Values of density, formation energy and mean nearest-neighbour distance for crystals that contain indium

The following 17 crystals that contain indium are shown with density, formation energy and mean nearest-neighbour distance. The calculations used PBEsol and were run in GPAW 26.7.0.

| crystal | structure | density (g/cm³) | formation energy (eV/atom) | mean nearest-neighbour distance (Å) |
|---|---|---|---|---|
| In4BiP3 | I4mm | 6.58 | 0.1295 | 2.7303 |
| Sc2InN3 | C2/c | 5.88 | −1.2900 | 2.2185 |
| In6As5P | Pm | 5.49 | −0.2041 | 2.6018 |
| ScIn3N4 | P3m1 | 6.14 | −0.4390 | 2.1271 |
| Lu3InC | Pm-3m | 10.33 | −0.6012 | 2.5525 |
| AlIn3N4 | Pm-3m | 7.62 | −0.0443 | 2.2667 |
| InCuAu2Sn4 | P2/m | 9.46 | −0.0960 | 2.7291 |
| In4Sb3P | Cm | 5.58 | −0.0938 | 2.6773 |
| GaIn3Sb2As2 | P3m1 | 5.62 | −0.0945 | 2.6477 |
| InAsS4 | I-4 | 3.52 | −0.2129 | 2.2393 |
| In4SbAs3 | Cm | 5.66 | −0.1601 | 2.6476 |
| AlIn3SbAs3 | P3m1 | 5.28 | −0.1660 | 2.6151 |
| YSc3In2P5N | C2/m | 4.63 | −0.8925 | 2.4767 |
| GaIn3Sb4 | Pmm2 | 5.71 | −0.0880 | 2.7331 |
| In6SbAs2P3 | P-4m2 | 5.28 | −0.1688 | 2.5933 |
| BaIn2Si2 | P4mm | 4.58 | −0.0419 | 2.8489 |
| InBiTe | P3m1 | 8.19 | −0.0762 | 3.0605 |

The formation energy and the mean nearest-neighbour distance tend to go together. A higher formation energy usually comes with a larger mean nearest-neighbour distance. One exception is AlIn3N4 against In4SbAs3. AlIn3N4 has the higher formation energy (−0.0443 eV/atom against −0.1601 eV/atom), but its mean nearest-neighbour distance is smaller: 2.2667 Å against 2.6476 Å. The mean formation energy is −0.8738 eV/atom for the 3 crystals that contain scandium and −0.1370 eV/atom for the rest. In4BiP3 has the highest formation energy in the table, 0.1295 eV/atom. Sc2InN3 has the lowest formation energy, −1.2900 eV/atom.